### Calculated band gap, mean nearest-neighbour distance and lattice parameter b of crystals of space group Pnma that contain iodine

I calculated the band gap, mean nearest-neighbour distance and lattice parameter b of 6 crystals of space group Pnma that contain iodine with PBEsol, using GPAW, and put the results in the table below.

```
crystal  band gap (eV)  mean nearest-neighbour distance (Å)  b (Å)
CsPbI3            2.37                               3.2925  4.761
PbI2              2.17                               3.1497  4.921
RbBaI3            3.55                               3.4577  5.136
CsBaI3            3.61                               3.4900  5.246
BaI2              3.16                               3.4793  5.246
CsI3              1.79                               3.1288  6.797
```

As a rough trend, the entries with a larger mean nearest-neighbour distance also have a larger band gap. I'd point to BaI2 and RbBaI3 as one exception. The mean nearest-neighbour distance is 3.4793 Å for BaI2 and 3.4577 Å for RbBaI3, while the band gap is 3.16 eV for BaI2 and 3.55 eV for RbBaI3, so the band gap of BaI2 is smaller despite its larger mean nearest-neighbour distance. CsBaI3 has the largest mean nearest-neighbour distance in the table at 3.4900 Å, and CsI3 has the smallest mean nearest-neighbour distance at 3.1288 Å.

I would expect the measured band gaps to be larger, since PBEsol usually underestimates them.